## Results for crystals of space group Im-3m: volume per atom and formation energy

This table covers 16 crystals of space group Im-3m. Their volume per atom and formation energy come from PBE calculations run in VASP. The mean atomic mass is not a calculated result but follows from the formula.

| crystal | volume per atom (Å³) | formation energy (eV/atom) | mean atomic mass (u) |
|---|---|---|---|
| Li4MgHg3 | 18.45 | −0.315 | 81.73 |
| Tm4CrGa6Sn6 | 21.78 | −0.341 | 109.31 |
| Tb4CrGa6Sn6 | 22.21 | −0.408 | 106.96 |
| Pr3Ga2Ni6 | 17.05 | −0.429 | 83.12 |
| La4CrGa6Ge6 | 20.91 | −0.523 | 85.99 |
| Sm4Al6Ga6Ni | 19.31 | −0.524 | 72.96 |
| Y4Co7Ge6 | 15.79 | −0.553 | 70.82 |
| Ho4Ga12Ni | 18.52 | −0.556 | 91.48 |
| Al3Ru4Ge | 13.55 | −0.573 | 69.73 |
| Ho3Al2Ni6 | 15.86 | −0.579 | 81.90 |
| Hf4Co7Ge6 | 14.17 | −0.588 | 91.90 |
| Y6Fe4Pd13 | 18.66 | −0.592 | 93.06 |
| Sc4Al6Ni6Ru | 14.90 | −0.603 | 46.76 |
| Zr4Co7Ge6 | 14.41 | −0.611 | 71.37 |
| Hf4Pt7Ge6 | 17.06 | −0.631 | 147.96 |
| Al4RhRu3 | 13.52 | −0.770 | 64.26 |

The formation energy ranges from −0.770 eV/atom for Al4RhRu3 to −0.315 eV/atom for Li4MgHg3. The formation energy and the volume per atom mostly rise together across the table.

The tendency fails for Al3Ru4Ge and Hf4Pt7Ge6. Although Al3Ru4Ge has the higher formation energy, −0.573 eV/atom against −0.631 eV/atom, its volume per atom of 13.55 Å³ is smaller than the 17.06 Å³ of Hf4Pt7Ge6. The 3 crystals that contain chromium have a mean formation energy of −0.424 eV/atom, the others one of −0.563 eV/atom.

PBE usually gives volumes slightly larger than measured, and so densities slightly too low.